Below are the band gap and volume per atom of 11 crystals that contain potassium. They come from PBE calculations in SIESTA 5.4.2. Unlike the other columns, the mean atomic mass needs no calculation. The formula gives it.

| crystal | structure | mean atomic mass (u) | band gap (eV) | volume per atom (Å³) |
|---|---|---|---|---|
| K3NaAu8 | P3m1 | 143.00 | 0.0 | 23.35 |
| K3NaAg8 | P3m1 | 83.60 | 0.0 | 24.33 |
| KBiS2 | R-3m | 78.05 | 1.5 | 28.06 |
| KAg | P4/mmm | 73.48 | 0.0 | 33.45 |
| K2GeBr6 | P4/mnc | 70.03 | 0.8 | 31.34 |
| K5NaAu2O2 | I4/mmm | 64.44 | 0.6 | 27.80 |
| K2Sn2O3 | R-3m | 51.94 | 1.3 | 22.69 |
| KLiTa2O6 | R32 | 50.39 | 2.4 | 12.40 |
| KLaNb2O6 | P4/mmm | 45.98 | 0.0 | 13.35 |
| K2TaNbO6 | Imm2 | 44.80 | 2.0 | 13.18 |
| KLaCrO4 | I4mm | 42.00 | 0.0 | 13.38 |

The largest volume per atom in the table belongs to KAg (33.45 Å³). The smallest volume per atom belongs to KLiTa2O6 (12.40 Å³). In most cases, a larger volume per atom goes with a higher mean atomic mass. An exception is K2GeBr6. Its volume per atom of 31.34 Å³ is larger than the 23.35 Å³ of K3NaAu8. Its mean atomic mass of 70.03 u is lower than the 143.00 u of K3NaAu8. The mean volume per atom is 17.13 Å³ among the 6 crystals that contain oxygen and 28.11 Å³ among the remaining ones.